For 7 crystals that contain hafnium, the table gives the densities of states near the Fermi level as calculated with LAK. The calculations were run in VASP 6.6.1. The calculations start from structures that were relaxed earlier with PBEsol. The mean atomic mass follows from the formula of each crystal, so it is known before any calculation is run.

```
crystal             mean atomic mass (u)  DOS within 0.2 eV of the Fermi level (states/eV per atom)
Hf4C3N (Pm-3m)                      95.5                                                      0.141
HfNbO4 (Cmmm)                       55.9                                                      0.408
HfTiN (Cmmm)                        80.1                                                      0.409
HfTaW2Mo2 (Imm2)                   153.2                                                      0.429
Hf2W3N5 (R-3m)                      97.9                                                      0.460
CsHfBr3 (P6_3/mmc)                 110.2                                                      0.515
HfRu2W (Pmmm)                      141.1                                                      0.869
```

In this table, a higher mean atomic mass mostly goes along with a higher density of states near the Fermi level. This does not hold for HfTaW2Mo2 and CsHfBr3. Although HfTaW2Mo2 has the higher mean atomic mass of the two (153.2 u against 110.2 u), its density of states near the Fermi level is lower, at 0.429 states/eV per atom against 0.515 states/eV per atom. If only the 3 crystals that contain nitrogen are considered, the mean density of states near the Fermi level is 0.337 states/eV per atom. The remaining crystals give a mean of 0.555 states/eV per atom. The highest density of states near the Fermi level in the table belongs to HfRu2W (0.869 states/eV per atom), and the lowest to Hf4C3N (0.141 states/eV per atom).